Crystals that contain tantalum: Fermi velocity and density of states near the Fermi level

Values of Fermi velocity and density of states near the Fermi level for 7 crystals that contain tantalum are given below. They were computed with VASP 6.6.1 using r2SCAN+rVV10. Crystal structures were relaxed with PBEsol before these calculations.

```
crystal,structure,mean Fermi velocity (×10⁵ m/s),DOS within 0.2 eV of the Fermi level (states/eV per atom)
TiTaCN,R3m,7.04,0.3
TaWCN,R3m,7.08,0.3
ZrTa,R-3m,5.30,1.3
ZrTaC2,R-3m,7.80,0.3
TaCo3,Cu3Au type,3.01,0.7
TaN,zinc blende,4.19,0.6
Ta2W,Fmmm,5.87,0.9
```

The data show a general tendency for density of states near the Fermi level to fall as Fermi velocity rises. ZrTa departs from the tendency relative to TaCo3: Fermi velocity 5.30 ×10⁵ m/s against 3.01 ×10⁵ m/s, density of states near the Fermi level 1.3 states/eV per atom against 0.7 states/eV per atom. Its density of states near the Fermi level is thus higher although its Fermi velocity is higher. Fermi velocity: maximum 7.80 ×10⁵ m/s for ZrTaC2, minimum 3.01 ×10⁵ m/s for TaCo3.